## Calculated band gap, ionisation energy and electron affinity for films with (100) faces that contain germanium

We look at 10 films with (100) faces that contain germanium. Their band gap, ionisation energy and electron affinity were calculated with PBE. The code was SIESTA 5.4.2.

```
crystal        crystal structure              film  band gap (eV)  ionisation energy (eV)  electron affinity (eV)
Sc2GeTe4(100)              I-4m2             8.9 Å            0.6                   4.683                     4.1
SiGe(100)                   Pnma   9.8 Å, H-capped            0.7                   4.388                     3.7
ZrGeO4(100)                 Cmmm            13.2 Å            0.9                   7.567                     6.6
Si2Ge(100)                  C2/m  11.8 Å, H-capped            1.0                   4.529                     3.5
TiGeO4(100)                 Cmmm            16.2 Å            1.1                   7.419                     6.3
Si2Ge3Sn(100)              I-4m2   6.1 Å, H-capped            1.1                   4.521                     3.4
GeSe2(100)                  Fdd2            12.7 Å            1.2                   5.218                     4.1
Ge4Sn(100)                  C2/m   6.1 Å, H-capped            1.2                   4.747                     3.5
HfGeO4(100)                 Cmmm             6.5 Å            1.5                   7.894                     6.4
GeO2(100)               P4_12_12            10.0 Å            2.8                   8.139                     5.4
```

ZrGeO4(100) has the largest electron affinity, at 6.6 eV. Si2Ge3Sn(100) has the smallest, at 3.4 eV. As a rule, a larger electron affinity comes with a higher ionisation energy. The rule is not strict. Compare ZrGeO4(100) with GeO2(100). ZrGeO4(100) has the larger electron affinity: 6.6 eV against 5.4 eV. Its ionisation energy is lower, though: 7.567 eV against 8.139 eV. Consider the 4 crystals that contain oxygen. On average their electron affinity is 6.2 eV. The remaining crystals average 3.7 eV.